### The effective electron mass and minimum direct gap of crystals that contain tin from calculation

Here we turn to 9 crystals that contain tin. Their effective electron mass and minimum direct gap, as listed in the table, come from calculations with GLLB-SC performed in GPAW. The structures used here are those obtained from a preceding relaxation with r2SCAN. Strictly speaking, the mean atomic mass is not an outcome of the calculations but a consequence of the composition given by the formula.

| crystal | structure | mean atomic mass (u) | electron mass (mₑ) | minimum direct gap (eV) |
|---|---|---|---|---|
| Si2SnO6 | C222 | 30 | 0.71 | 6.47 |
| MgSnO3 | Pnma | 38 | 0.36 | 4.70 |
| Si10GeSn | Cm | 39 | 0.27 | 1.22 |
| SnO2 | rutile | 50 | 0.25 | 3.10 |
| SrSnO3 | Pnma | 51 | 0.36 | 4.05 |
| Ba2TiSnO6 | P4mm | 54 | 0.54 | 5.11 |
| Sn3N4 | P31c | 59 | 0.14 | 1.44 |
| Sr2SnS4 | Ama2 | 60 | 0.59 | 4.59 |
| Sn2PbTe2Se | P3m1 | 130 | 0.17 | 0.50 |

Broadly speaking, minimum direct gap and effective electron mass move together: the crystals whose minimum direct gap is larger mostly show a larger effective electron mass. The tendency is not without exceptions. Thus MgSnO3 has a larger minimum direct gap than Sr2SnS4 (4.70 eV against 4.59 eV), yet its effective electron mass is smaller: 0.36 mₑ compared with 0.59 mₑ. The 5 crystals that contain oxygen have a mean minimum direct gap of 4.69 eV, compared with 1.94 eV for the rest.